Values of density of states near the Fermi level and formation energy for 8 crystals of space group Pmmm are given below. They were calculated with Quantum ESPRESSO at the PBEsol level. The mean atomic mass is not a calculated result. It follows from the formula.

```
crystal     DOS within 0.2 eV of the Fermi level (states/eV per atom)  mean atomic mass (u)  formation energy (eV/atom)
WMo                                                             0.529                 139.9                       -0.01
Ta3Nb5                                                          1.421                 125.9                        0.00
Ta2AlGa                                                         0.389                 114.7                       -0.18
AlAgPtRh                                                        0.777                 108.2                       -0.40
Zr2TiNbSi4                                                      0.501                  54.4                       -0.56
Sn2BrNF4                                                        0.624                  50.9                       -1.14
Al7Pt                                                           0.332                  48.0                       -0.24
Ti2ZnSi                                                         0.769                  47.3                       -0.47
```

Knowing the mean atomic mass of a crystal here says little about its density of states near the Fermi level. With 48.0 u and 47.3 u, the mean atomic masses of Al7Pt and Ti2ZnSi nearly match. Their densities of states near the Fermi level, 0.332 states/eV per atom and 0.769 states/eV per atom, do not.